This table holds 7 point defects in crystals that contain carbon. The change in volume per atom and distance to the site's neighbours shown for each were calculated with PET-OMat-S in UPET 0.3.1.

\begin{tabular}{lrrrr}
\hline
crystal & crystal structure & defect & change in volume (\%) & mean distance to neighbours (Å) \\
\hline
Si2Ge2SnC & P3m1 & Al-doped, cell of 24 atoms & -2.28 & 2.1740 \\
Ti3NbC4 & R-3m & N-doped, cell of 32 atoms & -0.38 & 2.1773 \\
Ti3InC & Pm-3m & 16.7\% Ta & 1.05 & 2.1830 \\
Si6SnC7 & R3m & 4.76\% P & 2.82 & 2.1938 \\
MoSi4C5 & P3m1 & As-doped, cell of 40 atoms & 3.26 & 2.3886 \\
NbSi2C3 & P3m1 & P-doped, cell of 24 atoms & 4.18 & 2.2626 \\
Zr3C2 & R3m & 25\% Si & 7.08 & 2.8197 \\
\hline
\end{tabular}

Of all entries, Zr3C2 with 25% Si has the largest change in volume per atom, at 7.08 %, and Al-doped Si2Ge2SnC the smallest, at -2.28 %. On the whole, distance to the site's neighbours rises with change in volume per atom in this table, though not in every case. Compare P-doped NbSi2C3 with As-doped MoSi4C5: with change in volume per atom values of 4.18 % and 3.26 %, the change in volume per atom of P-doped NbSi2C3 is larger. Its distance to the site's neighbours, however, is smaller, at 2.2626 Å against 2.3886 Å.